**Band gap and volume per atom of crystals of space group Pm that contain sulfur**

For 12 crystals of space group Pm that contain sulfur we calculated the band gap and volume per atom with vdW-DF-cx, using SIESTA. The results are collected in the table below.

```
crystal      band gap (eV)  volume per atom (Å³)
ReMoS4               0.000                 17.30
W3MoS8               0.000                 17.80
TaMoS4               0.000                 17.92
Nb2W2TeSeS6          0.000                 19.72
Mo4Te3S5             0.215                 20.53
ZrHfSe3S3            0.180                 21.58
Mg3Zn2CdS6           2.223                 22.48
PtSnSe3S             0.148                 22.78
W3MoTe6S2            0.000                 23.64
Mo4Te5S3             0.000                 23.72
Nb4Te5S3             0.000                 24.56
Sn4Te5S3             0.000                 28.57
```

Of the crystals considered, Sn4Te5S3 has the largest volume per atom, at 28.57 Å³, whereas ReMoS4, at 17.30 Å³, has the smallest. For the crystals in the table, the band gap and the volume per atom appear to be unrelated. The 6 crystals that contain tellurium have a mean volume per atom of 23.46 Å³, compared with 19.98 Å³ for the remainder.

The calculations say nothing about the synthesisability of these crystals, some of which have been proposed only on paper.